**Crystals that contain germanium, calculated volume per atom and density**

For 14 crystals that contain germanium, the volume per atom and density were calculated with PBEsol in VASP. The values are given below. Values of mean atomic mass follow directly from the chemical formula.

\begin{tabular}{lrrrr}
\hline
crystal & structure & volume per atom (Å³) & density (g/cm³) & mean atomic mass (u) \\
\hline
Ti2GeC & P6\_3/mmc & 13.01 & 5.76 & 45.09 \\
InGeCl5 & P1 & 28.54 & 3.03 & 52.10 \\
GeBr2 & rutile & 29.60 & 4.35 & 77.48 \\
Ge3N4 & P6\_3/m & 12.35 & 5.26 & 39.13 \\
Si3Ge & R3m & 20.66 & 3.15 & 39.22 \\
GeI2 & CdI2 type & 34.97 & 5.17 & 108.81 \\
Ge3Sn5Te8 & R-3m & 29.07 & 6.54 & 114.51 \\
SiGeS4 & Cmmm & 18.31 & 3.46 & 38.16 \\
SiGe & P-6m2 & 21.25 & 3.94 & 50.36 \\
Si15Ge & F-43m & 20.20 & 2.54 & 30.87 \\
SiGe & P4\_122 & 21.29 & 3.93 & 50.36 \\
Si7Ge & Amm2 & 20.36 & 2.75 & 33.65 \\
Si13Ge3 & Cm & 20.50 & 2.95 & 36.44 \\
GaGe & zinc blende & 23.17 & 5.10 & 71.18 \\
\hline
\end{tabular}

Where the mean atomic mass is higher, the volume per atom is mostly larger too. An exception is Ti2GeC: its mean atomic mass is higher than that of Si13Ge3 (45.09 u against 36.44 u), yet its volume per atom is smaller (13.01 Å³ against 20.50 Å³). The volume per atom ranges from 12.35 Å³ for Ge3N4 to 34.97 Å³ for GeI2.